Calculated values only: change in volume per atom, density of states near the Fermi level and distance to the site's neighbours of 7 nitrogen-doped crystals, obtained with tblite at the GFN1-xTB level.

```
crystal,crystal structure,defect,change in volume (%),DOS within 0.4 eV of the Fermi level (states/eV per atom),mean distance to neighbours (Å)
SiC,Pmm2,"N-doped, +2.4% biaxial strain in the (010) plane, cell of 32 atoms",1.101,0.234,1.76
Si4PbC5,P3m1,"N-doped, cell of 30 atoms",-0.137,0.097,1.97
TaW2MoS8,P-6m2,"N-doped, cell of 36 atoms",-0.715,0.230,1.99
Si4GeSnC4,P3m1,"N-doped, cell of 30 atoms",-0.418,0.122,2.01
Ti2O,CdI2 type,"N-doped, cell of 27 atoms",-0.504,2.594,2.13
Ge,diamond,"N-doped, cell of 32 atoms",-2.604,0.128,2.32
Nb3S4,P6_3/m,"N-doped, cell of 28 atoms",-4.415,0.947,2.35
```

At 2.35 Å, the distance to the site's neighbours of N-doped Nb3S4 is the largest in the set, while N-doped SiC sits at the bottom with 1.76 Å. Broadly, where the change in volume per atom is larger, the distance to the site's neighbours is smaller. N-doped Si4GeSnC4 and N-doped TaW2MoS8 go against this: N-doped Si4GeSnC4 has the larger change in volume per atom (-0.418 % against -0.715 %), yet its distance to the site's neighbours is larger, 2.01 Å against 1.99 Å. Splitting the table, the 3 crystals that contain carbon give a mean distance to the site's neighbours of 1.91 Å, and the remaining ones 2.20 Å.